The table below lists the surface energy and mean nearest-neighbour distance of 8 films with (11-20) faces that contain copper, calculated with PBEsol in VASP 6.6.1.

\begin{tabular}{lrrrr}
\hline
crystal & crystal structure & film & surface energy (J/m²) & mean nearest-neighbour distance (Å) \\
\hline
CaCuP(11-20) & P6\_3/mmc & 6.0 Å & 1.309 & 2.438 \\
NiCu3(11-20) & R-3m & 6.2 Å & 2.116 & 2.416 \\
Cu2SeBr(11-20) & R3m & 3.9 Å & 0.327 & 2.286 \\
CoNiCu(11-20) & P3m1 & 3.7 Å & 2.460 & 2.336 \\
ScCu2IN2(11-20) & P-6m2 & 4.8 Å & 0.715 & 2.037 \\
AlNiCu2(11-20) & R-3m & 3.9 Å & 1.772 & 2.431 \\
CoCuPt(11-20) & P3m1 & 5.3 Å & 2.176 & 2.404 \\
CuAg(11-20) & P3m1 & 8.2 Å & 1.236 & 2.512 \\
\hline
\end{tabular}

Among these crystals, ScCu2IN2(11-20) has the smallest mean nearest-neighbour distance (2.037 Å) and CuAg(11-20) the largest (2.512 Å). Knowing the surface energy of a crystal here tells you little about its mean nearest-neighbour distance.